The table below gives the calculated bulk modulus, shear modulus, mean nearest-neighbour distance and Debye temperature of 12 crystals of three elements, obtained with vdW-DF-C09 in SIESTA 5.4.2.

```json
[
  {"crystal": "Sr3SiO (Pm-3m)", "bulk modulus (GPa)": 54.91, "shear modulus (GPa)": 43.88, "mean nearest-neighbour distance (Å)": 2.70, "elastic Debye temperature (K)": 367.8},
  {"crystal": "SrInSn (P6_3/mmc)", "bulk modulus (GPa)": 37.28, "shear modulus (GPa)": 21.72, "mean nearest-neighbour distance (Å)": 3.07, "elastic Debye temperature (K)": 204.5},
  {"crystal": "Cs2HgTe (Heusler)", "bulk modulus (GPa)": 21.29, "shear modulus (GPa)": 9.46, "mean nearest-neighbour distance (Å)": 3.75, "elastic Debye temperature (K)": 120.8},
  {"crystal": "WS2O (P4/mmm)", "bulk modulus (GPa)": 139.27, "shear modulus (GPa)": 63.35, "mean nearest-neighbour distance (Å)": 2.12, "elastic Debye temperature (K)": 419.2},
  {"crystal": "BaTaO3 (cubic perovskite)", "bulk modulus (GPa)": 194.97, "shear modulus (GPa)": 100.03, "mean nearest-neighbour distance (Å)": 2.21, "elastic Debye temperature (K)": 464.8},
  {"crystal": "ZnNiBi2 (P-3m1)", "bulk modulus (GPa)": 79.65, "shear modulus (GPa)": 33.79, "mean nearest-neighbour distance (Å)": 2.66, "elastic Debye temperature (K)": 215.3},
  {"crystal": "GePb3C2 (Imm2)", "bulk modulus (GPa)": 62.45, "shear modulus (GPa)": 27.56, "mean nearest-neighbour distance (Å)": 2.41, "elastic Debye temperature (K)": 209.2},
  {"crystal": "NiRuBi2 (P-3m1)", "bulk modulus (GPa)": 114.09, "shear modulus (GPa)": 42.77, "mean nearest-neighbour distance (Å)": 2.73, "elastic Debye temperature (K)": 232.8},
  {"crystal": "Ti3NbN4 (Pm-3m)", "bulk modulus (GPa)": 308.18, "shear modulus (GPa)": 200.69, "mean nearest-neighbour distance (Å)": 2.14, "elastic Debye temperature (K)": 876.3},
  {"crystal": "WSO2 (P4/mmm)", "bulk modulus (GPa)": 180.55, "shear modulus (GPa)": 90.11, "mean nearest-neighbour distance (Å)": 2.01, "elastic Debye temperature (K)": 498.3},
  {"crystal": "SrGa2P2 (P6_3/mmc)", "bulk modulus (GPa)": 64.44, "shear modulus (GPa)": 45.39, "mean nearest-neighbour distance (Å)": 2.57, "elastic Debye temperature (K)": 379.9},
  {"crystal": "ZnCu3O4 (Pm-3m)", "bulk modulus (GPa)": 201.74, "shear modulus (GPa)": 60.30, "mean nearest-neighbour distance (Å)": 2.10, "elastic Debye temperature (K)": 463.4}
]
```

Of these crystals, Ti3NbN4 has the highest bulk modulus, at 308.18 GPa, whilst Cs2HgTe has the lowest bulk modulus, at 21.29 GPa. On the whole, the bulk modulus is higher where the Debye temperature is higher.

The tendency does not hold for Sr3SiO against ZnNiBi2: the Debye temperature is higher for Sr3SiO (367.8 K against 215.3 K), whereas its bulk modulus is lower (54.91 GPa against 79.65 GPa). Splitting the table, the 3 crystals that contain strontium give a mean bulk modulus of 52.21 GPa, the remainder 144.69 GPa.